GPAW 26.7.0 was used to compute the band gap and formation energy of 8 crystals that contain cadmium with PBEsol. The table collects the results.

```
crystal                 band gap (eV)  formation energy (eV/atom)
Mg2CdO3 (P6_3mc)                  1.1                     −2.0695
MgZn3CdO5 (Cm)                    0.7                     −1.5930
Mg3Zn3Cd4Hg2S12 (P31m)            1.2                     −0.7909
MgZn2CdTe4 (Pm)                   1.2                     −0.4838
CaCdSn2 (Amm2)                    0.0                     −0.2750
CdAu (WC type)                    0.0                     −0.1391
Cd3Au (Cu3Au type)                0.0                     −0.1078
Cd3SbP (Cmme)                     0.0                      0.1397
```

As a rule, the formation energy goes down as the band gap goes up. It is a tendency, not a law. The tendency does not hold for MgZn2CdTe4 and MgZn3CdO5. With 1.2 eV against 0.7 eV, MgZn2CdTe4 has the larger band gap, but with −0.4838 eV/atom against −1.5930 eV/atom, its formation energy is higher. At the top for formation energy stands Cd3SbP, with 0.1397 eV/atom. At the bottom stands Mg2CdO3, with −2.0695 eV/atom. 4 crystals in the table contain magnesium. Their mean formation energy is −1.2343 eV/atom. For the rest, it is −0.0956 eV/atom.